Calculated elastic constant C33 and density of crystals of space group R-3m

For 8 crystals of space group R-3m, the table gives the elastic constant C33 and density as we calculate them with MACE-MPA-0, using MACE 0.3.16. The results say nothing about whether all of these crystals can be made. Some of them exist only on paper.

| crystal | C33 (GPa) | density (g/cm³) |
|---|---|---|
| Hf3Ta5C8 | 639 | 13.8 |
| Ti4FeCoIr2 | 291 | 10.0 |
| Zr2HfNbO8 | 311 | 7.3 |
| Nb2V2MoC5 | 456 | 7.2 |
| Ti2AsC | 226 | 5.7 |
| Co3Ru2Si10 | 248 | 5.3 |
| ZrVH4 | 215 | 5.1 |
| Rb5AuSb2 | 39 | 4.3 |

We see density and elastic constant C33 move together in most rows: a crystal with a higher density usually has a higher elastic constant C33. Ti4FeCoIr2 and Nb2V2MoC5 go against this tendency. The density of Ti4FeCoIr2 is higher (10.0 g/cm³ against 7.2 g/cm³), yet its elastic constant C33 is lower (291 GPa against 456 GPa). Hf3Ta5C8 has the highest density in the table, 13.8 g/cm³, and Rb5AuSb2 has the lowest density, 4.3 g/cm³.